### Table of ionisation energy and electron affinity for films with (100) faces that contain antimony

The following table gives ionisation energy and electron affinity for 6 films with (100) faces that contain antimony. Each value is a calculated one. The method is LDA, and the program is GPAW. The geometries come from an earlier relaxation with PBE.

```
crystal,crystal structure,film,ionisation energy (eV),electron affinity (eV)
Ga2SbP(100),Pmn2_1,8.3 Å,5.20,3.96
Al2SbAs(100),P-4m2,19.1 Å,5.09,4.49
Ga4In2SbAsP4(100),–,"8 Å, Sb at the surface",5.08,3.96
Na2ZnSnSb2(100),–,"9 Å, Sn at the surface",3.91,3.72
NaZnSb(100),–,"9 Å, Zn at the surface",3.71,3.62
Na2MgZnSb2(100),–,"9 Å, Mg at the surface",3.67,3.40
```

In most cases, a higher ionisation energy comes with a larger electron affinity. An exception is Ga2SbP(100). Its ionisation energy of 5.20 eV is higher than the 5.09 eV of Al2SbAs(100). Its electron affinity of 3.96 eV is smaller than the 4.49 eV of Al2SbAs(100).